Mean nearest-neighbour distance and surface energy across films with (001) faces

For 11 films with (001) faces I calculated the mean nearest-neighbour distance and surface energy with PBE, using VASP, and collected the results in the table below.

| crystal | crystal structure | film | mean nearest-neighbour distance (Å) | surface energy (J/m²) |
|---|---|---|---|---|
| KSbSe2(001) | P2/c | 18.8 Å | 2.7671 | 0.12 |
| PbTe(001) | rock salt | 9.8 Å | 3.1899 | 0.20 |
| In(001) | bcc | 7.6 Å | 3.2656 | 0.33 |
| Mg2CuAgAs2(001) | P-4m2 | 13.3 Å | 2.7260 | 0.50 |
| PtBi2(001) | Pa-3 | 6.8 Å | 2.7288 | 0.51 |
| YAs(001) | rock salt | 8.7 Å | 2.8647 | 0.66 |
| YNbO4(001) | P2/c | 5.3 Å | 1.9330 | 0.73 |
| AlCu(001) | Pmmn | 10.3 Å | 2.5815 | 1.26 |
| ZrSi2(001) | Cmcm | 9.2 Å | 2.5399 | 1.51 |
| TaB(001) | rock salt | 13.8 Å | 2.2606 | 2.15 |
| OsSi(001) | P2_13 | 7.2 Å | 2.3945 | 2.52 |

Of all the entries, YNbO4(001) has the smallest mean nearest-neighbour distance (1.9330 Å), while In(001) has the largest (3.2656 Å). As a rough rule, crystals with a higher surface energy here tend to have a smaller mean nearest-neighbour distance, though not in every case. In(001) and KSbSe2(001) go against the trend. The surface energy is higher for In(001) (0.33 J/m² versus 0.12 J/m²), but the mean nearest-neighbour distance of In(001) (3.2656 Å) is larger than that of KSbSe2(001) (2.7671 Å).